Lattice parameter a and density of crystals of space group Pmmm that contain silver

The lattice parameter a and density given here for 7 crystals of space group Pmmm that contain silver were obtained by calculation, with PBE as the method and GPAW 26.7.0 as the code. The mean atomic mass is not a calculated result. It follows directly from the chemical formula.

```
crystal     mean atomic mass (u)   a (Å)  density (g/cm³)
KAlAgF5                       34  3.7095             3.53
Al4NiCu2Ag                    50  2.9638             6.00
CaAlAgAs2                     65  3.9334             3.88
Fe2CoAg                       70  2.7517             8.68
KAgPdBr4                      82  4.0272             4.35
NiAg2Pd                       95  2.7999            10.26
Ta2AgAu                      167  2.8977            15.67
```

The two properties tend to move in opposite directions: where the density is higher, the lattice parameter a is usually smaller. The tendency does not hold for KAgPdBr4 and KAlAgF5. Here the crystal with the higher density is KAgPdBr4 (4.35 g/cm³ against 3.53 g/cm³), but the lattice parameter a of KAgPdBr4 (4.0272 Å) is larger than that of KAlAgF5 (3.7095 Å).